**Calculated mean nearest-neighbour distance and density for crystals that contain lead**

Calculations with r2SCAN in GPAW gave the mean nearest-neighbour distance and density for 10 crystals that contain lead, which are tabulated below. Unlike the other columns, the mean atomic mass was derived from the formula rather than calculated.

```
crystal,mean nearest-neighbour distance (Å),density (g/cm³),mean atomic mass (u)
Si7Ge3Pb2 (Cm),2.433,4.9,69.07
HgPb3Se4 (P-43m),2.807,6.3,142.26
Ti2SnPbO6 (P4mm),1.964,6.4,51.76
Sn8Pb2Te8SeS (Cmmm),3.104,6.6,124.80
Cd3PbSe2S2 (I4/mmm),2.782,6.9,95.81
NaLaPb2O6 (P4/mmm),2.267,7.5,67.23
PbSe (Cmcm),3.103,8.0,143.09
Pb2TeSe (P4/mmm),3.180,8.0,155.24
GePb4C (P3m1),2.617,9.3,152.24
HfNbPb2O6 (P4/mmm),2.198,9.5,78.18
```

The largest mean nearest-neighbour distance in the table was found for Pb2TeSe, at 3.180 Å, and the smallest for Ti2SnPbO6, at 1.964 Å. Crystals with a higher mean atomic mass mostly showed a larger mean nearest-neighbour distance as well. One deviation concerned GePb4C and Sn8Pb2Te8SeS. Although GePb4C had the higher mean atomic mass, with 152.24 u against 124.80 u, its mean nearest-neighbour distance (2.617 Å) was smaller than that of Sn8Pb2Te8SeS (3.104 Å).